Density and volume per atom in crystals of space group Immm

Here we look at 12 crystals of space group Immm. The table shows their density and volume per atom. We calculated these values with PET-OMat-S, using UPET 0.3.1. The average atomic mass is given for reference. It follows from the formula of each crystal.

| crystal | mean atomic mass (u) | density (g/cm³) | volume per atom (Å³) |
|---|---|---|---|
| Sc2BN3 | 23.8 | 4.014 | 9.84 |
| TiGe3O8 | 32.8 | 5.438 | 10.02 |
| TiNb2N3 | 45.9 | 7.220 | 10.57 |
| Ti3SnO8 | 32.5 | 4.826 | 11.19 |
| Al3CoNiRh | 50.2 | 6.685 | 12.48 |
| YSc2N3 | 36.8 | 4.840 | 12.63 |
| Ce2HfO6 | 61.6 | 8.093 | 12.65 |
| Ta4Al8Cu3Pt | 82.8 | 8.775 | 15.68 |
| Hf4TiSi5 | 90.2 | 8.008 | 18.71 |
| Y3Ga8 | 75.0 | 6.100 | 20.41 |
| Ge2SnTe3 | 107.8 | 6.172 | 29.00 |
| Ba2Mn2BiSb3 | 119.8 | 6.339 | 31.39 |

The volume per atom is largest for Ba2Mn2BiSb3. Its value is 31.39 Å³. The volume per atom is smallest for Sc2BN3. Its value is 9.84 Å³. Now compare the mean atomic mass with the volume per atom. Crystals with a higher mean atomic mass mostly have a larger volume per atom as well. This is a tendency, not a strict rule. Here is one exception. The mean atomic mass of TiGe3O8 is 32.8 u, and that of Ti3SnO8 is 32.5 u. So TiGe3O8 has the higher mean atomic mass. But the volume per atom of TiGe3O8 is smaller: 10.02 Å³, compared with 11.19 Å³ for Ti3SnO8. Now split the table into two groups. 3 crystals contain nitrogen. Their mean volume per atom is 11.01 Å³. The remaining crystals have a mean volume per atom of 17.95 Å³.